A table of 15 silicon vacancies is given below, with the maximum gap near the Fermi level and outward shift of the neighbours of each. These quantities were computed with PBEsol, and Quantum ESPRESSO 7.5 was used for the calculations.

```
crystal	crystal structure	defect	max. gap near the Fermi level (eV)	mean outward shift of neighbours (Å)
HfTiSi2O8	P3	Si vacancy (site 2 of 2), cell of 35 atoms	2.3	-0.44
TiSi2O6	C222	Si vacancy, cell of 35 atoms	2.6	-0.29
ZrSiO4	Imm2	Si vacancy, cell of 35 atoms	2.6	-0.27
SiO2	P4_12_12	Si vacancy, cell of 23 atoms	3.8	-0.21
ZrSi5N8	I-4	Si vacancy (site 1 of 2), cell of 27 atoms	1.0	-0.11
YScSi2O7	C2	Si vacancy, cell of 32 atoms	2.9	-0.09
TiSiO4	F-43m	Si vacancy, cell of 23 atoms	3.6	-0.05
ZrSi3O8	P3	Si vacancy (site 3 of 3), cell of 35 atoms	3.3	0.01
SiGeO4	Pnc2	Si vacancy, cell of 23 atoms	3.1	0.11
Si5GeN8	Pm	Si vacancy (site 1 of 5), cell of 27 atoms	3.1	0.12
Si3N4	I-43d	Si vacancy, cell of 27 atoms	3.3	0.12
Si3Ge3N8	C2	Si vacancy (site 2 of 2), cell of 27 atoms	2.1	0.15
Si2CN4	Aea2	Si vacancy, cell of 27 atoms	3.7	0.20
TiSi5C6	P3m1	Si vacancy (site 2 of 5), cell of 47 atoms	0.4	0.32
Si2Ge3SnN8	Imm2	Si vacancy, cell of 27 atoms	1.9	0.44
```

For the Si vacancy in SiO2, the maximum gap near the Fermi level is largest in the table, at 3.8 eV. For the Si vacancy in TiSi5C6, it is smallest, at 0.4 eV. The maximum gap near the Fermi level does not follow the outward shift of the neighbours in any clear way for the crystals listed here.